For 14 point defects in crystals that contain germanium, we calculated maximum shift of a host atom and density of states near the Fermi level with PBEsol as implemented in the unnamed code, and the results are collected below.

| crystal | crystal structure | defect | max. shift of a host atom (Å) | DOS within 0.4 eV of the Fermi level (states/eV per atom) |
|---|---|---|---|---|
| CoIrSiGe | P2_1 | Ge-on-Si antisite, cell of 32 atoms | 0.075 | 0.444 |
| Ti4Si3Ge | P2/m | Ge-on-Si antisite (site 3 of 3), cell of 32 atoms | 0.087 | 0.579 |
| TiVSi2Ge2 | F222 | V vacancy, cell of 35 atoms | 0.122 | 0.407 |
| Si8Ge5Sn | R3m | Sn-on-Ge antisite (site 1 of 5), cell of 42 atoms | 0.138 | 0.107 |
| Sc3GeN2 | P6_3/mmc | Sc vacancy (6-fold site), cell of 35 atoms | 0.161 | 0.187 |
| GeSnSb4Te8 | P-1 | Ge-on-Sb antisite (site 2 of 2), cell of 28 atoms | 0.164 | 0.427 |
| RhGe | P2_13 | Ge-on-Rh antisite, cell of 32 atoms | 0.174 | 0.398 |
| Si5GeSnPb | Cm | Sn-on-Si antisite (site 3 of 3), cell of 32 atoms | 0.186 | 0.109 |
| Sr2Ni2SiGe | Pmm2 | Ni vacancy (next to 1 Ge and 2 Si), cell of 23 atoms | 0.330 | 0.781 |
| Ti6SiGe2 | P-62m | Si vacancy, cell of 53 atoms | 0.336 | 0.769 |
| Si6GeC5 | Pmm2 | Ge-on-C antisite (site 1 of 3), cell of 48 atoms | 0.426 | 0.081 |
| Si2Ge3Sn | P3m1 | O interstitial, cell of 25 atoms | 0.442 | 0.080 |
| Zr2V2SiGe | P4mm | V interstitial, cell of 25 atoms | 0.927 | 0.572 |
| SiGeSn2 | P3m1 | Ge vacancy (next to 3 Si and 1 Sn), cell of 31 atoms | 1.949 | 0.239 |

Looking at the density of states near the Fermi level, the Ni vacancy in Sr2Ni2SiGe sits at the top with 0.781 states/eV per atom, while the O interstitial in Si2Ge3Sn is at the bottom with 0.080 states/eV per atom. For these crystals, the maximum shift of a host atom does not follow the density of states near the Fermi level in any consistent way.